The formation energy, volume per atom and density of crystals of space group P-43m

We calculated the formation energy, volume per atom and density of 8 crystals of space group P-43m with PET-MAD-S 1.6 in UPET 0.3.1, and the results are listed below.

| crystal | formation energy (eV/atom) | volume per atom (Å³) | density (g/cm³) |
|---|---|---|---|
| Ta4Ge3C | 0.6406 | 21.23 | 9.325 |
| HgPb3S4 | -0.3690 | 33.07 | 5.966 |
| ZnCd3Te4 | -0.5801 | 33.40 | 5.673 |
| In4Sb3As | -0.2569 | 33.23 | 5.618 |
| Ga4Sb3As | -0.2698 | 27.31 | 5.465 |
| Al4Sb3As | -0.3258 | 27.81 | 4.091 |
| Mg4Te3Se | -1.1681 | 31.74 | 3.656 |
| Na3CuI4 | -1.2021 | 38.67 | 3.436 |

A higher formation energy mostly goes with a smaller volume per atom in this table, although the trend is not strict. Not every crystal fits, though. In4Sb3As has a higher formation energy than Al4Sb3As (-0.2569 eV/atom against -0.3258 eV/atom), yet a larger volume per atom (33.23 Å³ against 27.81 Å³).